The table lists the calculated electron affinity and band gap of 11 films that contain hydrogen, obtained with PBE in GPAW 26.7.0.

| crystal | crystal structure | film | electron affinity (eV) | band gap (eV) |
|---|---|---|---|---|
| Sn2H(110) | – | 9 Å, H-capped, H at the surface | 4.25 | 0.336 |
| CaGaGeH(11-20) | P3m1 | 10.4 Å | 3.63 | 0.525 |
| GeSnH(110) | – | 9 Å, H-capped, H at the surface | 3.96 | 0.571 |
| AlCuH4(100) | Cmmm | 5.9 Å | 4.10 | 0.625 |
| LiCuH2(110) | I-42d | 4.5 Å | 2.54 | 1.671 |
| RbKH2(11-20) | R-3m | 8.3 Å | 0.96 | 2.375 |
| Cs2HF(11-20) | R-3m | 4.4 Å | 0.71 | 2.404 |
| LiH(110) | rock salt | 14.2 Å | 1.26 | 2.950 |
| Na4H3F(110) | P4/mmm | 9.6 Å | 0.88 | 3.443 |
| CsMgHCl2(11-20) | – | 7 Å, H at the surface | 1.18 | 4.175 |
| KBH4(110) | F-43m | 9.4 Å | 1.23 | 5.289 |

Crystals with a larger electron affinity generally have a smaller band gap. KBH4(110) departs from this: its electron affinity is larger than that of Cs2HF(11-20) (1.23 eV against 0.71 eV), yet its band gap is larger (5.289 eV against 2.404 eV). AlCuH4(100) and CaGaGeH(11-20) also depart from the tendency: AlCuH4(100) has the larger electron affinity (4.10 eV against 3.63 eV), yet its band gap is larger (0.625 eV against 0.525 eV). Among these crystals the band gap is largest for KBH4(110) (5.289 eV) and smallest for Sn2H(110) (0.336 eV).